# Calculated mean nearest-neighbour distance and density for crystals of four elements

I calculated the mean nearest-neighbour distance and density of 19 crystals of four elements with PBEsol in VASP 6.6.1, and the table below lists the results.

```
crystal      structure  mean nearest-neighbour distance (Å)  density (g/cm³)
Hf4In2CN         P-3m1                                2.444           11.996
TaVBe2C2         P-6m2                                1.960            8.918
SnPbTeSe          P2/m                                3.062            7.435
BaZr2PbO6         P4mm                                2.190            7.137
LaZn2GaAs       P4/nmm                                2.640            7.067
Ba2LaNbO6         C2/m                                2.168            6.332
Cd3HgSe2S2        Pmm2                                2.574            5.918
GaIn2Sb2As       I-4m2                                2.661            5.618
YScGa2O6            R3                                2.011            5.458
Ba10Br4N5Cl       R-3m                                2.940            5.249
ZrTi2NiSi4        Pmm2                                2.486            5.112
Mn3HgSeS3           Pm                                2.433            4.885
YScAl2O6         Fm-3m                                1.974            4.865
Al3GaAs2N2       P-4m2                                2.150            4.272
MgGeSnS3          P3m1                                2.683            4.260
CsCaI2Br          Pmmm                                3.172            4.116
K6Au2Si3Ge5         Pm                                2.785            3.822
CsCuH2O2            C2                                1.433            3.622
Na2ScTlCl6      P4/mmm                                2.710            2.671
```

The largest mean nearest-neighbour distance here belongs to CsCaI2Br, at 3.172 Å. At the other end is CsCuH2O2, with 1.433 Å. As far as I can tell, the density and the mean nearest-neighbour distance vary independently in this table.